For 10 films with (110) faces, the work function and mean nearest-neighbour distance were calculated with PBEsol using Quantum ESPRESSO and are given below.

| crystal | crystal structure | film | work function (eV) | mean nearest-neighbour distance (Å) |
|---|---|---|---|---|
| CrB(110) | I4_1/amd | 5.1 Å | 5.117 | 1.9234 |
| BeAlB(110) | half-Heusler | 7.0 Å | 4.516 | 2.0896 |
| TaNbC2(110) | P4/mmm | 4.4 Å | 3.438 | 2.1311 |
| YScN2(110) | P4/mmm | 9.4 Å | 3.175 | 2.2292 |
| ZrHfC2(110) | P4/mmm | 9.3 Å | 4.101 | 2.2686 |
| ZnNi2Cu(110) | Heusler | 4.0 Å | 4.857 | 2.4068 |
| NbP(110) | I4_1md | 7.0 Å | 3.998 | 2.4479 |
| Nb2W3(110) | C2/m | 8.5 Å | 4.368 | 2.6362 |
| In4Au(110) | Ccce | 5.6 Å | 4.164 | 2.7815 |
| Al(110) | fcc | 8.5 Å | 3.951 | 2.7927 |

Of the crystals listed, Al(110) has the largest mean nearest-neighbour distance (2.7927 Å) and CrB(110) the smallest (1.9234 Å). A plot of the work function against the mean nearest-neighbour distance would show no clear trend for this set.